For 15 point defects in crystals that contain sulfur, the maximum gap near the Fermi level and distance to the site's neighbours were computed with r2SCAN in the unnamed plane-wave code, and the results appear in the table.

| crystal | crystal structure | defect | max. gap near the Fermi level (eV) | mean distance to neighbours (Å) |
|---|---|---|---|---|
| SrS | rock salt | Se-doped, cell of 54 atoms | 2.9 | 3.074 |
| Li3NbS4 | P-43m | Ag-doped, cell of 32 atoms | 2.8 | 2.581 |
| Mg3TeS2 | P3m1 | Al-doped, cell of 24 atoms | 2.1 | 2.563 |
| SbS2 | – | Se-doped, sheet, cell of 30 atoms | 1.7 | 2.549 |
| ZnCd5S6 | P3m1 | P-doped, cell of 36 atoms | 1.4 | 2.451 |
| AgGaS2 | I-42d | 25% In | 1.3 | 2.465 |
| AuPS4 | I-4 | Si-doped, cell of 24 atoms | 1.3 | 2.153 |
| Zr3Hf2S10 | – | 5% As, sheet | 0.9 | 2.710 |
| Ag2GeS3 | Cmc2_1 | Se-doped, cell of 48 atoms | 0.9 | 2.302 |
| Pb7Te2S5 | C2/m | Li-doped, cell of 28 atoms | 0.8 | 3.035 |
| Ag2HgSnSe2S2 | C2 | 25% Au | 0.7 | 2.778 |
| HfSn3S8 | R-3m | P-doped, cell of 48 atoms | 0.7 | 2.584 |
| Cu2ZnSnS4 | I-4 | Ru-doped, cell of 32 atoms | 0.5 | 2.261 |
| CdAg2SnSeS3 | Cm | Hg-doped, cell of 32 atoms | 0.3 | 2.614 |
| PtS | P4_2/m | 6.25% Bi | 0.2 | 2.660 |

At one end of the range was Se-doped SrS, with a distance to the site's neighbours of 3.074 Å. At the other was Si-doped AuPS4, with 2.153 Å. There was no obvious pattern connecting the maximum gap near the Fermi level to the distance to the site's neighbours in this set.